Poisson's ratio, Debye temperature and lattice parameter a of crystals with the rock-salt structure

The table below holds calculated values of Poisson's ratio, Debye temperature and lattice parameter a for 12 crystals with the rock-salt structure. All of them come from PBE+D3 runs in CP2K.

```
crystal	Poisson's ratio	elastic Debye temperature (K)	a (Å)
NaCl	0.236	312.44	5.6814
CdO	0.342	331.88	4.7715
CdS	0.291	314.03	5.4610
AgBr	0.400	140.64	5.7738
GaN	0.219	705.93	4.2595
LiCl	0.209	440.47	5.0938
KCl	0.253	226.90	6.3870
CdSe	0.292	257.52	5.6897
AgI	0.356	146.04	6.1145
RbCl	0.265	162.84	6.7468
MgO	0.171	934.94	4.2210
AgCl	0.417	151.52	5.5445
```

The table shows a tendency for the Debye temperature to decrease as the lattice parameter a increases. RbCl breaks the pattern relative to AgBr. Its lattice parameter a is larger (6.7468 Å against 5.7738 Å), and still its Debye temperature is higher (162.84 K against 140.64 K). Averaged over the 3 crystals that contain silver, the Debye temperature is 146.07 K. The remaining crystals average 409.66 K. The Debye temperature decreases steadily along LiCl 440.47 K, NaCl 312.44 K, KCl 226.90 K, RbCl 162.84 K, where only one element moves down its group.